**Table of calculated ionisation energy, electron affinity and band gap for films with (001) faces**

For 10 films with (001) faces, the ionisation energy, electron affinity and band gap were calculated with r2SCAN using GPAW. The results are collected in the following table. The crystal structures used in these calculations had previously been relaxed with PBEsol.

| crystal | crystal structure | film | ionisation energy (eV) | electron affinity (eV) | band gap (eV) |
|---|---|---|---|---|---|
| PbSe(001) | rock salt | 15.3 Å | 4.49 | 3.62 | 0.87 |
| Cu2S(001) | – | 8 Å, Cu at the surface | 4.66 | 3.52 | 1.15 |
| Cu4Au2S3(001) | – | 8 Å, Au at the surface | 4.71 | 3.57 | 1.14 |
| GaN(001) | – | 8 Å, Ga at the surface | 4.86 | 4.10 | 0.76 |
| Ge(001) | P4_32_12 | 7.0 Å, H-capped | 5.38 | 3.57 | 1.81 |
| CsI(001) | rock salt | 11.5 Å | 5.70 | 1.06 | 4.64 |
| BaI2(001) | Pnma | 21.1 Å | 5.82 | 2.08 | 3.74 |
| AgCl(001) | rock salt | 5.4 Å | 5.90 | 4.04 | 1.86 |
| NaBH4(001) | P4_2/nmc | 11.6 Å | 7.10 | 0.55 | 6.55 |
| HfO2(001) | – | 8 Å, O at the surface | 7.56 | 2.89 | 4.67 |

As a rule, the crystals whose band gap is larger are also those whose ionisation energy is higher. The tendency is not without exceptions. The tendency does not hold for Cu2S(001) and GaN(001): with 1.15 eV the band gap of Cu2S(001) is larger than the 0.76 eV of GaN(001), while the ionisation energy of Cu2S(001), 4.66 eV, is lower than that of GaN(001), 4.86 eV. The tendency likewise fails for CsI(001) relative to AgCl(001). With values of 4.64 eV and 1.86 eV, the band gap of CsI(001) is larger, whereas its ionisation energy (5.70 eV) is lower than that of AgCl(001) (5.90 eV). The ionisation energy ranges from 4.49 eV for PbSe(001) to 7.56 eV for HfO2(001). Although the band gap is almost identical for CsI(001) (4.64 eV) and HfO2(001) (4.67 eV), the ionisation energy is 5.70 eV for the former and 7.56 eV for the latter.